Single layers, calculated mean nearest-neighbour distance and effective electron mass

The following mean nearest-neighbour distance and effective electron mass of 8 single layers come from calculations I ran in CP2K 2026.2 with rev-vdW-DF2.

```
crystal      mean nearest-neighbour distance (Å)  electron mass (mₑ)
GeBi2Te4                                   3.063               0.106
PbBi2Se4                                   2.984               0.117
GeSb2Te3Se                                 2.960               0.106
GeSb2Te2Se2                                2.903               0.104
GeSnPCl                                    2.542               0.224
PtSnSe2S2                                  2.495               0.505
GaSe                                       2.472               0.152
MoS2                                       2.420               0.464
```

The mean nearest-neighbour distance is largest for GeBi2Te4 and smallest for MoS2. Where the mean nearest-neighbour distance is larger, the effective electron mass tends to be smaller.

PbBi2Se4 and GeSb2Te2Se2 go against this: PbBi2Se4 has the larger mean nearest-neighbour distance of the two (2.984 Å against 2.903 Å), yet its effective electron mass is larger (0.117 mₑ against 0.104 mₑ). With mean nearest-neighbour distance values of 2.495 Å and 2.472 Å, PtSnSe2S2 and GaSe are almost equal in this respect, yet their effective electron mass differs clearly: 0.505 mₑ against 0.152 mₑ.